# Calculation results for crystals of space group Pmm2, band gaps

VASP 6.6.1 was used with optB86b-vdW to calculate the band gaps of 8 crystals of space group Pmm2. The table gives the results. The geometries were not relaxed in these runs. They had been relaxed with rev-vdW-DF2 before. The mean atomic mass was worked out from the formula. The calculations did not produce it.

```
crystal    mean atomic mass (u)  band gap (eV)
AlBN2                        16           2.68
AlBAs2                       47           0.39
AlB3As2N2                    30           0.35
GaB3As2N2                    35           0.29
NbW2MoSe8                    99           0.00
NbW2MoTe8                   131           0.00
InB3As2N2                    41           0.00
NbW2MoS8                     68           0.00
```

In most pairs of crystals, the one with the larger band gap has the lower mean atomic mass. AlBAs2 and GaB3As2N2 break the tendency. With 0.39 eV, the band gap of AlBAs2 is larger than the 0.29 eV of GaB3As2N2. Its mean atomic mass, 47 u, is higher than the 35 u of GaB3As2N2. Split the table in two. The 3 crystals that contain aluminium average 1.14 eV in band gap. The others average 0.06 eV. The band gap falls steadily down the group: AlB3As2N2 0.35 eV, GaB3As2N2 0.29 eV, InB3As2N2 0.00 eV.